Work function and density of states near the Fermi level of films that contain molybdenum

The table below lists work function and density of states near the Fermi level for 14 films that contain molybdenum, all calculated with PBE in CP2K. The geometries used here come from an earlier relaxation with PBEsol.

```
crystal	crystal structure	film	work function (eV)	DOS within 0.2 eV of the Fermi level (states/eV per atom)
MoP4(001)	C2/c	10.8 Å	4.882	0.29
AgMo(010)	P2_1/m	8.2 Å	4.462	0.61
CoNiMoSi3(11-20)	R3m	7.5 Å	4.561	0.62
Ta3Nb2Mo10(0001)	–	14 Å, Nb at the surface	3.461	0.63
MoAs2(100)	C2/m	7.9 Å	4.546	0.64
ReW2Mo4(0001)	–	13 Å, Re at the surface	4.461	0.65
Ta3W2Mo10(0001)	–	14 Å, W at the surface	4.109	0.69
WMoC(11-20)	P3m1	6.1 Å	4.118	0.80
TaWMo2(110)	Heusler	4.5 Å	4.638	0.89
TaNbW2Mo2(010)	Amm2	6.8 Å	4.773	0.90
TaWMo(010)	Fmm2	6.8 Å	4.789	0.94
TiMoN(110)	I4_1md	4.4 Å	3.589	1.01
WMo3Si8(010)	Immm	3.9 Å	4.444	1.07
Ta2Co9Mo(0001)	R-3m	18.4 Å	4.696	1.14
```

- In this set the density of states near the Fermi level is highest for Ta2Co9Mo(0001) (1.14 states/eV per atom) and lowest for MoP4(001) (0.29 states/eV per atom).
- Across these crystals, work functions and densities of states near the Fermi level vary without evident connection.
- Close in work function at 4.462 eV and 4.444 eV, AgMo(010) and WMo3Si8(010) stand well apart in density of states near the Fermi level, at 0.61 states/eV per atom and 1.07 states/eV per atom.